## Worked example with crystals of space group I4/mmm: Fermi velocity and lattice parameter a

In this example, GPAW and revPBE were used to calculate the Fermi velocity and lattice parameter a for 12 crystals of space group I4/mmm, and the results are collected in the table below.

| crystal | mean Fermi velocity (×10⁵ m/s) | a (Å) |
|---|---|---|
| Al2Mo | 2.988 | 3.253 |
| MoGe2 | 3.838 | 3.347 |
| W2Ge | 3.989 | 3.278 |
| TiW2 | 4.127 | 3.188 |
| Hf2Pd | 4.320 | 3.308 |
| W2Mo | 7.068 | 3.181 |
| TaW2 | 7.349 | 3.224 |
| NbW2 | 7.837 | 3.223 |
| Pt2Si | 10.429 | 3.987 |
| ZnCu2 | 10.787 | 2.965 |
| In | 14.087 | 3.469 |
| Sn | 14.509 | 3.383 |

Among these crystals, Sn has the highest Fermi velocity (14.509 ×10⁵ m/s). The lowest value, 2.988 ×10⁵ m/s, is found for Al2Mo. In this set of crystals, the Fermi velocity does not tell us much about the lattice parameter a. The two show no clear connection. Here is another way to group the data. Taking only the 3 crystals that contain molybdenum, the mean Fermi velocity is 4.631 ×10⁵ m/s. All the others give 8.604 ×10⁵ m/s.